The gap between filled and empty levels and maximum atomic spin moment of point defects in crystals that contain silicon

Listed below are 8 point defects in crystals that contain silicon with their gap between filled and empty levels and maximum atomic spin moment, each worked out in Quantum ESPRESSO with LDA.

| crystal | crystal structure | defect | gap between filled and empty levels (eV) | max. spin moment of an atom (μB) |
|---|---|---|---|---|
| Si3Ge3N8 | C2 | Ga-doped, cell of 28 atoms | 0.00 | 0.07 |
| Si2GeO6 | C2 | Ga-doped, cell of 36 atoms | 0.00 | 0.12 |
| SiO2 | P3_221 | B-doped, cell of 27 atoms | 0.00 | 0.15 |
| SiGeO4 | Pc | B-doped, cell of 24 atoms | 0.16 | 0.21 |
| SnSiO4 | Pc | Al-doped, cell of 24 atoms | 0.91 | 0.35 |
| Si3N4 | I-43d | C-doped, cell of 28 atoms | 0.53 | 0.35 |
| Si2CO6 | C2 | 4.17% N | 0.69 | 0.38 |
| In2Si2O7 | C2/m | 4.76% N | 0.31 | 0.45 |

Taking the 3 crystals that contain germanium on their own, their gap between filled and empty levels averages 0.05 eV. For the remaining crystals the mean is 0.49 eV. On the whole, crystals with a larger maximum atomic spin moment also have a larger gap between filled and empty levels, though not every pair follows this. Not every crystal fits, though. In2Si2O7 with 4.76% N has a larger maximum atomic spin moment than Al-doped SnSiO4 (0.45 μB against 0.35 μB), yet a smaller gap between filled and empty levels (0.31 eV against 0.91 eV).